Data set: densities of states near the Fermi level of crystals of space group P4/mmm that contain copper

What follows is a table of densities of states near the Fermi level for 12 crystals of space group P4/mmm that contain copper, computed with FLEUR at the PBE level. Structural relaxation was done in a separate, earlier step with PBEsol, and the values here were computed on the resulting structures. The mean atomic mass in the table is not a result of the calculations but follows directly from the chemical formula.

```
crystal,DOS within 0.2 eV of the Fermi level (states/eV per atom),mean atomic mass (u)
CaCuO2,0.18,33.9
SrCaCu2O4,0.18,39.8
Al2NiCu,0.23,44.1
Al3NiCu2,0.22,44.5
Al3Ni4Cu,0.51,47.4
Al3Cu2Ag,0.34,52.7
Ti2GaCu,0.87,57.3
ZnNiCu2,0.28,62.8
Ti2CuAg,1.26,66.8
CuPbO2,0.32,75.7
Cu5Pt,0.34,85.5
AlCuPt6,0.90,157.6
```

Splitting the table into the 3 crystals that contain oxygen and all others gives mean densities of states near the Fermi level of 0.23 states/eV per atom and 0.55 states/eV per atom, respectively. As a rule, though not without exceptions, the crystals whose mean atomic mass is higher are also those whose density of states near the Fermi level is higher. Set against Al3Ni4Cu, ZnNiCu2 breaks the pattern: with 62.8 u its mean atomic mass is higher than the 47.4 u of Al3Ni4Cu, but with 0.28 states/eV per atom its density of states near the Fermi level is lower than the 0.51 states/eV per atom of Al3Ni4Cu.